# Computed formation energy and mean nearest-neighbour distance of crystals of space group P-4m2

The table lists 11 crystals of space group P-4m2 together with their formation energy and mean nearest-neighbour distance, calculated with PET-OMAD-S in UPET. The column of mean atomic masses does not derive from the calculations. It follows from the composition given by the formula.

```json
[
  {"crystal": "Al2Ga2As3P", "formation energy (eV/atom)": -0.400, "mean nearest-neighbour distance (Å)": 2.4253, "mean atomic mass (u)": 56.1},
  {"crystal": "HfAlTlBi2", "formation energy (eV/atom)": 0.145, "mean nearest-neighbour distance (Å)": 2.9873, "mean atomic mass (u)": 165.6},
  {"crystal": "RbGaCuAs2", "formation energy (eV/atom)": -0.197, "mean nearest-neighbour distance (Å)": 2.6628, "mean atomic mass (u)": 73.7},
  {"crystal": "ZnCdTe2", "formation energy (eV/atom)": -0.382, "mean nearest-neighbour distance (Å)": 2.6871, "mean atomic mass (u)": 108.2},
  {"crystal": "ZnHg3Te4", "formation energy (eV/atom)": -0.194, "mean nearest-neighbour distance (Å)": 2.7562, "mean atomic mass (u)": 147.2},
  {"crystal": "AlGa3P4", "formation energy (eV/atom)": -0.442, "mean nearest-neighbour distance (Å)": 2.3575, "mean atomic mass (u)": 45.0},
  {"crystal": "GaAlSb2", "formation energy (eV/atom)": -0.118, "mean nearest-neighbour distance (Å)": 2.6530, "mean atomic mass (u)": 85.1},
  {"crystal": "Na2InCuP2", "formation energy (eV/atom)": -0.267, "mean nearest-neighbour distance (Å)": 2.7072, "mean atomic mass (u)": 47.7},
  {"crystal": "HfSi5Ge6", "formation energy (eV/atom)": 0.124, "mean nearest-neighbour distance (Å)": 2.4162, "mean atomic mass (u)": 62.9},
  {"crystal": "Ti2ZnCuSi4", "formation energy (eV/atom)": -0.503, "mean nearest-neighbour distance (Å)": 2.5240, "mean atomic mass (u)": 42.1},
  {"crystal": "Ga2AsP", "formation energy (eV/atom)": -0.350, "mean nearest-neighbour distance (Å)": 2.3879, "mean atomic mass (u)": 61.3}
]
```

A larger mean nearest-neighbour distance goes, as a rule, with a higher mean atomic mass. Of Na2InCuP2 and GaAlSb2, it is Na2InCuP2 that has the larger mean nearest-neighbour distance (2.7072 Å, against 2.6530 Å for GaAlSb2). Its mean atomic mass, however, is lower: 47.7 u against 85.1 u.